The table lists the outward shift of the neighbours, gap between filled and empty levels, defect formation energy and maximum shift of a host atom of 9 point defects in crystals that contain cadmium. I calculated all values with PBE in the unnamed plane-wave code.

| crystal | crystal structure | defect | mean outward shift of neighbours (Å) | gap between filled and empty levels (eV) | defect formation energy (eV) | max. shift of a host atom (Å) |
|---|---|---|---|---|---|---|
| Zn4Cd3HgSe8 | R3m | Zn vacancy (site 2 of 2), cell of 31 atoms | -0.06 | 0.00 | 3.052 | 0.3 |
| Cd5Hg2Te6Se | Imm2 | Cd-on-Hg antisite, cell of 28 atoms | -0.01 | 0.15 | -0.608 | 0.0 |
| Cd8TeSe3S4 | Pm | S-on-Se antisite (site 3 of 3), cell of 32 atoms | -0.08 | 0.16 | -0.018 | 0.1 |
| Zn3CdTe2SeS | Cm | Se-on-Te antisite, cell of 32 atoms | -0.13 | 0.64 | -0.503 | 0.1 |
| Cd3Te2Se | P3m1 | Se vacancy, cell of 23 atoms | -0.03 | 0.87 | 2.513 | 0.8 |
| MgCdSe2 | R3m | Cd-on-Mg antisite, cell of 28 atoms | 0.07 | 1.19 | 1.245 | 0.1 |
| Cd2SeS | P3m1 | Se vacancy, cell of 35 atoms | -0.26 | 1.23 | 2.460 | 0.7 |
| MgCdSeS | P3m1 | Mg-on-Cd antisite, cell of 36 atoms | -0.08 | 1.49 | -1.394 | 0.1 |
| MgCdSn2O6 | R3 | Cd-on-Mg antisite, cell of 40 atoms | 0.11 | 1.53 | 3.481 | 0.2 |

Crystals with a larger maximum shift of a host atom mostly have a higher defect formation energy as well. Against this trend, the Se vacancy in Cd3Te2Se has a defect formation energy of 2.513 eV, which is lower than the 3.481 eV of the Cd-on-Mg antisite in MgCdSn2O6, although its maximum shift of a host atom of 0.8 Å is larger than the 0.2 Å of the Cd-on-Mg antisite in MgCdSn2O6. Crystals that contain sulfur (4 of them) average 0.136 eV in defect formation energy, while the others average 1.937 eV. In this set, the Cd-on-Mg antisite in MgCdSn2O6 has the highest defect formation energy and the Mg-on-Cd antisite in MgCdSeS the lowest defect formation energy, with values of 3.481 eV and -1.394 eV. For the neutral defects listed, the energies are given for atoms exchanged with the pure elements.